# Calculated density of states near the Fermi level, maximum atomic spin moment and degree of spin polarisation near the Fermi level for crystals of space group P4/mmm

The table below lists the density of states near the Fermi level, maximum atomic spin moment and degree of spin polarisation near the Fermi level of 10 crystals of space group P4/mmm, all calculated with r2SCAN in the unnamed code.

| crystal | DOS within 0.2 eV of the Fermi level (states/eV per atom) | max. spin moment of an atom (μB) | degree of spin polarisation (%) |
|---|---|---|---|
| BaYFe2O5 | 0.208 | 3.745 | 58.25 |
| Fe5Co4Pd | 0.420 | 3.201 | 38.75 |
| Gd4BiSbC4 | 0.318 | 6.941 | 3.26 |
| Gd4BiSbN4 | 0.435 | 6.864 | 55.46 |
| TaFePb2O6 | 0.083 | 3.881 | 51.27 |
| Fe5Ni4Pt | 0.654 | 3.050 | 55.18 |
| CoPt | 0.757 | 2.202 | 60.72 |
| ZrNbV2N4 | 0.502 | 1.726 | 40.64 |
| Fe4Co3Rh | 0.459 | 3.187 | 41.67 |
| Cr2CN | 0.385 | 2.339 | 66.43 |

As a rough guide, the crystals whose density of states near the Fermi level is higher are mostly the ones whose maximum atomic spin moment is smaller. An example that does not fit is Gd4BiSbC4, whose density of states near the Fermi level of 0.318 states/eV per atom is higher than the 0.083 states/eV per atom of TaFePb2O6, while its maximum atomic spin moment, at 6.941 μB, is larger than the 3.881 μB of TaFePb2O6. Gd4BiSbN4 and BaYFe2O5 go against the trend as well. The density of states near the Fermi level of Gd4BiSbN4 is higher (0.435 states/eV per atom compared with 0.208 states/eV per atom), but its maximum atomic spin moment (6.864 μB) is larger than that of BaYFe2O5 (3.745 μB).